### Table of mean nearest-neighbour distance, formation energy and effective electron mass for crystals that contain germanium

This table contains 6 crystals that contain germanium together with their mean nearest-neighbour distance, formation energy and effective electron mass, each calculated with MS1 as implemented in VASP 6.6.1.

| crystal | structure | mean nearest-neighbour distance (Å) | formation energy (eV/atom) | electron mass (mₑ) |
|---|---|---|---|---|
| Al2GeSe | I-42d | 2.4681 | -0.42 | 0.347 |
| Zr2HfGeS8 | C222 | 2.4547 | -1.12 | 0.583 |
| Cd2SiGeP4 | I-4 | 2.3467 | -0.16 | 0.266 |
| MgGeN2 | I-42d | 1.9200 | -0.63 | 0.242 |
| BeGeN2 | I-42d | 1.7914 | -0.70 | 0.377 |
| SiGe3N4O2 | P1 | 1.7285 | -0.89 | 0.366 |

- A larger effective electron mass is mostly accompanied by a lower formation energy in this table.
- Although the effective electron mass of Al2GeSe (0.347 mₑ) is larger than that of MgGeN2 (0.242 mₑ), the formation energy of Al2GeSe (-0.42 eV/atom) is higher than that of MgGeN2 (-0.63 eV/atom).
- The largest effective electron mass in the table is found for Zr2HfGeS8, with 0.583 mₑ. The smallest effective electron mass is that of MgGeN2, with 0.242 mₑ.